# Crystals of space group P-3m1 that contain ruthenium: c-axis product of resistivity and mean free path and c-axis Drude plasma energy

This table covers 13 crystals of space group P-3m1 that contain ruthenium. It gives their c-axis product of resistivity and mean free path and c-axis Drude plasma energy, calculated with PBEsol. The program was VASP.

| crystal | c-axis product of resistivity and mean free path (×10⁻¹⁶ Ω m²) | c-axis Drude plasma energy (eV) |
|---|---|---|
| Al2Ru3Si | 9.47 | 5.458 |
| ZrAl2Ru3 | 12.14 | 4.191 |
| NiRu | 5.19 | 6.037 |
| RhRu2 | 6.21 | 6.890 |
| CoRu2 | 6.55 | 6.027 |
| Al2CuRu3 | 9.12 | 4.202 |
| PtRu | 7.13 | 5.966 |
| CoRu | 4.68 | 6.804 |
| Ti2AlRu3 | 11.43 | 4.433 |
| Zr2AlRu3 | 12.14 | 4.866 |
| Sc2TiRu3 | 7.52 | 6.510 |
| RuOs | 4.31 | 9.031 |
| IrRu | 5.80 | 7.024 |

RuOs has the highest c-axis Drude plasma energy in the table, 9.031 eV. ZrAl2Ru3 has the lowest c-axis Drude plasma energy, 4.191 eV. In most cases a larger c-axis product of resistivity and mean free path goes with a lower c-axis Drude plasma energy. This is a tendency, not a law. Compare RhRu2 and NiRu. The c-axis product of resistivity and mean free path of RhRu2 is larger: 6.21 ×10⁻¹⁶ Ω m² against 5.19 ×10⁻¹⁶ Ω m². But its c-axis Drude plasma energy is higher: 6.890 eV against 6.037 eV.